Listed below are 19 tin-doped crystals together with their density of states near the Fermi level and substitution energy. Each value comes from a calculation with PBE in GPAW 26.7.0.

```
crystal,crystal structure,defect,DOS within 0.4 eV of the Fermi level (states/eV per atom),substitution energy (eV)
Ta,bcc,"Sn-doped, cell of 32 atoms",1.208,0.022
PtSb2,Pa-3,"Sn-doped, cell of 24 atoms",0.268,0.211
ZrTi2N3,P-3m1,"Sn-doped, cell of 24 atoms",0.427,6.455
ZrHfAl4C5,R3m,"Sn-doped, cell of 33 atoms",0.101,1.930
ZrTiN2,R-3m,"Sn-doped, cell of 28 atoms",0.374,6.053
Al2Ir,P4/mmm,"Sn-doped, cell of 24 atoms",0.340,0.845
Ga3SbS4,I4/mmm,"Sn-doped, cell of 32 atoms",0.407,-0.536
ScNbIr6B,F-43m,"Sn-doped, cell of 36 atoms",0.386,1.451
Al2AsP,P-3m1,"Sn-doped, cell of 48 atoms",0.205,1.347
Al6Re,Cmcm,"Sn-doped, cell of 28 atoms",0.265,1.040
WSiGe,I4mm,"Sn-doped, cell of 27 atoms",0.216,1.167
NiSi2,fluorite,"Sn-doped, cell of 24 atoms",0.303,1.216
TiAl6W,C2/m,"Sn-doped, cell of 24 atoms",0.338,1.339
NbAl2Ni,I-4m2,"Sn-doped, cell of 36 atoms",0.839,0.927
ZrAl3,I4/mmm,"Sn-doped, cell of 32 atoms",0.282,0.759
Nb4FeSi,P4/mcc,"Sn-doped, cell of 24 atoms",1.010,2.110
TiN,rock salt,"Sn-doped, cell of 32 atoms",0.388,6.399
SiGe,Iba2,"Sn-doped, cell of 32 atoms",0.158,0.247
Ge,Pm-3m,"Sn-doped, cell of 32 atoms",0.482,0.204
```

Of the crystals in the table, Sn-doped ZrTi2N3 has the highest substitution energy, at 6.455 eV, and Sn-doped Ga3SbS4 has the lowest, at −0.536 eV. In this table, the substitution energy and the density of states near the Fermi level show no clear relation to each other.

Defect energies are for neutral defects, with atoms exchanged with the pure elements.